# Data set: films with (010) faces and their mean nearest-neighbour distance, work function and maximum atomic spin moment

We consider 16 films with (010) faces. For each of them, mean nearest-neighbour distance, work function and maximum atomic spin moment were calculated with PBEsol, using the unnamed plane-wave code.

| crystal | crystal structure | film | mean nearest-neighbour distance (Å) | work function (eV) | max. spin moment of an atom (μB) |
|---|---|---|---|---|---|
| MnW(010) | Cmm2 | 8.5 Å | 2.5031 | 4.9 | 2.2 |
| HfVO4(010) | Cmmm | 9.9 Å | 1.9336 | 4.9 | 1.0 |
| FeNiB2(010) | Amm2 | 4.3 Å | 1.9246 | 4.9 | 1.8 |
| Ti2CrN3(010) | Immm | 8.3 Å | 2.0222 | 3.4 | 2.2 |
| Fe3CoNiPd(010) | Amm2 | 5.5 Å | 2.4530 | 4.8 | 3.0 |
| CoCuAg2(010) | C2/m | 4.0 Å | 2.5048 | 4.4 | 1.7 |
| Fe3NiSi2(010) | Amm2 | 3.9 Å | 2.3222 | 4.7 | 2.0 |
| GdY5(010) | Amm2 | 3.6 Å | 3.3750 | 2.8 | 7.3 |
| Fe2Ni(010) | Immm | 5.1 Å | 2.4432 | 4.6 | 2.8 |
| CoNiB(010) | Ima2 | 4.9 Å | 1.9703 | 4.4 | 1.1 |
| Fe3NiPdPt(010) | Amm2 | 5.5 Å | 2.4956 | 4.9 | 3.1 |
| CoRh(010) | Amm2 | 7.4 Å | 2.4350 | 5.0 | 1.9 |
| Fe2Co(010) | – | 8 Å, Fe at the surface | 2.3887 | 5.0 | 2.7 |
| GdYGe2(010) | Amm2 | 4.3 Å | 2.7262 | 3.7 | 7.0 |
| CoPtGe2(010) | – | 7 Å, Co at the surface | 2.3111 | 4.6 | 0.3 |
| TiVO4(010) | Pc | 9.1 Å | 1.8191 | 5.5 | 1.1 |

The maximum atomic spin moment ranges from 0.3 μB for CoPtGe2(010) to 7.3 μB for GdY5(010). So GdY5(010) has the largest value, and CoPtGe2(010) has the smallest. The maximum atomic spin moment and the mean nearest-neighbour distance go roughly hand in hand here. A larger maximum atomic spin moment generally comes with a larger mean nearest-neighbour distance. Fe2Co(010) and CoCuAg2(010) run against this tendency. Although Fe2Co(010) has the larger maximum atomic spin moment (2.7 μB, compared with 1.7 μB for CoCuAg2(010)), its mean nearest-neighbour distance of 2.3887 Å is smaller than the 2.5048 Å of CoCuAg2(010).